# Calculated density of states near the Fermi level, Fermi velocity and mean nearest-neighbour distance of crystals that contain carbon

Listed below are 8 crystals that contain carbon with their density of states near the Fermi level, Fermi velocity and mean nearest-neighbour distance. The values were calculated in SIESTA at the AM05 level. No calculation was needed for the mean atomic mass, which followed from the formula.

```
crystal	mean atomic mass (u)	DOS within 0.2 eV of the Fermi level (states/eV per atom)	mean Fermi velocity (×10⁵ m/s)	mean nearest-neighbour distance (Å)
TaMoC2 (P4/mmm)	75.23	0.4	7.1	2.1927
TaNbC2 (P4/mmm)	74.47	0.3	8.7	2.2190
ZrInCN (P4/mmm)	58.02	0.2	7.5	2.2971
TiNbC (P3m1)	50.93	1.0	2.6	2.1364
TiInCN (P4/mmm)	47.18	0.3	5.3	2.2176
CrC (rock salt)	32.00	1.1	3.0	2.0144
VC (rock salt)	31.48	0.5	4.9	2.0605
Ti2CN (P4/mmm)	30.44	0.3	6.2	2.1254
```

Where the mean nearest-neighbour distance was larger, the density of states near the Fermi level was usually lower. TaMoC2 and Ti2CN went against this. With a mean nearest-neighbour distance of 2.1927 Å, TaMoC2 exceeded Ti2CN, at 2.1254 Å, yet the density of states near the Fermi level of TaMoC2 was 0.4 states/eV per atom and thus higher than the 0.3 states/eV per atom of Ti2CN.